The following table holds calculated mean nearest-neighbour distance and band gap for 7 single layers. The unnamed code was used with PBEsol for all of them.

```
crystal,mean nearest-neighbour distance (Å),band gap (eV)
LaTbTe6,3.1216,0.00
Cd2PbBr6,2.8048,3.31
MoTe4Br,2.7493,0.96
Ga3Hg3Te3Se2S,2.5452,0.00
HfTaSe3S,2.5348,0.00
Si6GeSn5P12,2.3410,1.25
Fe2SeS,2.1607,0.00
```

LaTbTe6 has the largest mean nearest-neighbour distance, with 3.1216 Å. Fe2SeS has the smallest, with 2.1607 Å. Sort the crystals by band gap. The mean nearest-neighbour distance then follows no clear trend.